### Bismuth-doped crystals: distance to the site's neighbours and change in volume per atom

This section reports calculated distance to the site's neighbours and change in volume per atom for 10 bismuth-doped crystals. All values come from GFN1-xTB calculations carried out in tblite 0.8.0.

| crystal | crystal structure | defect | mean distance to neighbours (Å) | change in volume (%) |
|---|---|---|---|---|
| RuO2 | Pa-3 | Bi-doped, cell of 24 atoms | 2.3580 | 6.7 |
| TiN | rock salt | Bi-doped, cell of 32 atoms | 2.3304 | 3.1 |
| Si2Ge3Sn | C222 | Bi-doped, cell of 24 atoms | 2.6819 | 2.7 |
| AlAs | zinc blende | Bi-doped, cell of 54 atoms | 2.5694 | 2.4 |
| SiGe4Sn | P3m1 | Bi-doped, cell of 24 atoms | 2.7633 | 2.0 |
| GaAs | wurtzite | Bi-doped, −1.2% biaxial strain in the (0001) plane, cell of 72 atoms | 2.6300 | 0.8 |
| WSeS | P3m1 | Bi-doped, cell of 36 atoms | 2.8816 | 0.8 |
| BeTe | zinc blende | Bi-doped, cell of 32 atoms | 2.4757 | 0.6 |
| Si2GeSn | P3m1 | Bi-doped, cell of 32 atoms | 2.6971 | 0.5 |
| WMo3Se7S | P3m1 | Bi-doped, cell of 36 atoms | 3.0450 | 0.2 |

As a rule, though not without exceptions, the crystals with a larger distance to the site's neighbours are those with a smaller change in volume per atom. One departure from the trend involves Bi-doped Si2Ge3Sn and Bi-doped BeTe. The distance to the site's neighbours is 2.6819 Å for Bi-doped Si2Ge3Sn and 2.4757 Å for Bi-doped BeTe, whereas the change in volume per atom is 2.7 % and 0.6 % respectively, so the change in volume per atom of Bi-doped Si2Ge3Sn is larger despite its larger distance to the site's neighbours. Of the crystals listed, Bi-doped WMo3Se7S has the largest distance to the site's neighbours, at 3.0450 Å, and Bi-doped TiN the smallest distance to the site's neighbours, at 2.3304 Å.